## Density of states near the Fermi level and degree of spin polarisation near the Fermi level computed for crystals that contain iron

Calculations with MS2 in VASP gave the density of states near the Fermi level and degree of spin polarisation near the Fermi level of the 8 crystals that contain iron listed here. Before these calculations, all structures had been relaxed using PBEsol. Mean atomic masses were taken from the composition given by each formula and were not part of the calculated results.

```
crystal    structure  DOS within 0.2 eV of the Fermi level (states/eV per atom)  mean atomic mass (u)  degree of spin polarisation (%)
La2ScFeO6     P4/mmm                                                       0.29                 47.46                             99.9
NbFeB          P-62m                                                       0.42                 53.19                             65.3
FeCoNi2        I-4m2                                                       0.71                 58.04                             59.6
Fe2Co3Ni3      P-4m2                                                       0.51                 58.07                             42.2
FeRu          P4/nmm                                                       0.95                 78.46                              4.3
ZnCrFeHg        P4mm                                                       0.46                 93.45                             24.7
LaFe2Pb2      I4/mmm                                                       0.61                133.00                             29.2
LuFe2Pb2      I4/mmm                                                       0.66                140.21                             12.5
```

The crystals with the higher degree of spin polarisation near the Fermi level generally had the lower mean atomic mass. Not every crystal followed this tendency. LaFe2Pb2, with a degree of spin polarisation near the Fermi level of 29.2 %, had a higher degree of spin polarisation near the Fermi level than FeRu (4.3 %), yet its mean atomic mass of 133.00 u was higher than the 78.46 u of FeRu.